For 8 crystals with the Heusler structure, the volume per atom and minimum optical phonon frequency were calculated with PBEsol in the unnamed code. The results are given below.

```
crystal,volume per atom (Å³),min. optical phonon at Γ (cm⁻¹)
LiIn2Sn,24.137,77.10
LiGa2Ge,17.370,98.49
Al2CoAu,13.556,108.00
Al2CoAg,13.509,129.51
MnNi2Hg,13.232,169.37
MgNi2Ge,12.401,138.89
Al2CoCu,12.026,158.72
AlGaNi2,11.765,159.91
```

In general, a higher minimum optical phonon frequency goes with a smaller volume per atom in this table. Compare MnNi2Hg and Al2CoCu: the minimum optical phonon frequency is 169.37 cm⁻¹ for MnNi2Hg and 158.72 cm⁻¹ for Al2CoCu, so MnNi2Hg has the higher minimum optical phonon frequency. Its volume per atom is nevertheless larger, at 13.232 Å³ against 12.026 Å³. Moving down the group in Al2CoCu 12.026 Å³, Al2CoAg 13.509 Å³, Al2CoAu 13.556 Å³, the volume per atom grows steadily.